Crystals that contain germanium: computed shear modulus, minimum direct gap and transverse speed of sound

This table holds 9 crystals that contain germanium. Its columns give the shear modulus, minimum direct gap and transverse speed of sound. All values came from r2SCAN calculations in VASP.

```
crystal,shear modulus (GPa),minimum direct gap (eV),transverse speed of sound (km/s)
Si2GeC3 (P6_3mc),187.8,3.502,6.68
Si3GeC2 (Cmc2_1),129.8,1.769,5.85
Si7Ge (P-4m2),68.1,0.884,4.99
Si3Ge (C2/m),66.4,1.085,4.59
Zr3GeO8 (Cmmm),107.5,2.877,4.43
SiGe (I2_12_12_1),63.0,0.902,4.01
Hf2SiGeO8 (I-4m2),106.6,5.618,3.82
Si3Ge4Sn (P-43m),54.2,0.502,3.49
MgGeP2 (I-42d),35.7,1.736,3.45
```

- Shear modulus and transverse speed of sound tended to rise together. A higher shear modulus usually came with a higher transverse speed of sound.
- Zr3GeO8 went against this. Its shear modulus was higher than that of Si7Ge (107.5 GPa against 68.1 GPa). Yet its transverse speed of sound was lower: 4.43 km/s against 4.99 km/s.
- The highest shear modulus belonged to Si2GeC3. It came to 187.8 GPa. The lowest belonged to MgGeP2, at 35.7 GPa.